Calculations with PBE in VASP were carried out for 8 crystals that contain lead, and the resulting volume per atom and net spin moment per atom outside the frozen 4f shells are collected in the table. Unlike the other columns, the mean atomic mass is taken from the formula rather than from the calculations.

| crystal | structure | volume per atom (Å³) | net moment per atom, without frozen 4f (μB) | mean atomic mass (u) |
|---|---|---|---|---|
| Tm3Ni3Pb4 | I-43d | 22.3 | 0.00 | 151 |
| Er5NiPb3 | P6_3/mcm | 26.4 | 0.00 | 169 |
| DyNiPb4 | Cmcm | 26.6 | 0.00 | 175 |
| TbNi4Pb6 | I-42m | 22.0 | 0.00 | 149 |
| TmFeRhPb4 | Pnma | 24.3 | 0.28 | 165 |
| Er12Mn5Pb | Immm | 24.5 | 0.43 | 138 |
| Tb3Fe2Cu2Pb4 | C2/m | 22.2 | 0.45 | 140 |
| Ho2Fe15Pb2 | R-3m | 14.7 | 1.79 | 83 |

The mean net spin moment per atom outside the frozen 4f shells is 0.84 μB for the 3 crystals that contain iron and 0.09 μB for all others in the table. A larger net spin moment per atom outside the frozen 4f shells mostly goes together with a lower mean atomic mass in this table. Exceptions exist, such as TmFeRhPb4 compared with TbNi4Pb6. The net spin moment per atom outside the frozen 4f shells of TmFeRhPb4 (0.28 μB) is larger than that of TbNi4Pb6 (0.00 μB), but its mean atomic mass (165 u) is higher than 149 u.